Summary of volume per atom, minimum optical phonon frequency and elastic constant C33 in crystals of two elements

Below are 14 crystals of two elements with their volume per atom, minimum optical phonon frequency and elastic constant C33, all computed at the EAM level using LAMMPS 22 Jul 2025.

| crystal | volume per atom (Å³) | min. optical phonon at Γ (cm⁻¹) | C33 (GPa) |
|---|---|---|---|
| Ni6Pt (R-3m) | 11.43 | 47.4 | 306 |
| Pd5Mo (P-62m) | 15.35 | 71.6 | 279 |
| AlNi (R-3m) | 12.24 | 196.0 | 275 |
| Fe4Co3 (R-3m) | 11.42 | 42.9 | 258 |
| TaCu5 (P6_322) | 12.32 | 61.1 | 252 |
| NiPd (WC type) | 13.27 | 98.7 | 246 |
| Ni5Pd (P-6m2) | 11.76 | 53.1 | 232 |
| Co3Pd2 (I4/mmm) | 12.72 | 100.0 | 202 |
| Co3Ag (I4/mmm) | 12.89 | 140.4 | 197 |
| Ni2Pd (I4/mmm) | 12.38 | 133.1 | 181 |
| CoAg2 (I4/mmm) | 15.18 | 104.3 | 160 |
| Ni5Au3 (I4/mmm) | 13.32 | 22.4 | 152 |
| Al5Ag2 (R-3m) | 16.68 | 44.2 | 136 |
| Al5Ag3 (P4/mmm) | 16.71 | 74.9 | 123 |

The largest volume per atom in the table belongs to Al5Ag3 (16.71 Å³), the smallest to Fe4Co3 (11.42 Å³). Crystals with a higher elastic constant C33 tend to have a smaller volume per atom.

Compare Pd5Mo and Ni2Pd: Pd5Mo has the higher elastic constant C33, 279 GPa against 181 GPa, yet its volume per atom of 15.35 Å³ is larger than the 12.38 Å³ found for Ni2Pd. Compare Pd5Mo and AlNi. Their elastic constants C33 are close, 279 GPa and 275 GPa, yet their volumes per atom are 15.35 Å³ and 12.24 Å³. Taken as a group, the 4 crystals that contain silver have a mean volume per atom of 15.37 Å³, while the others have one of 12.62 Å³.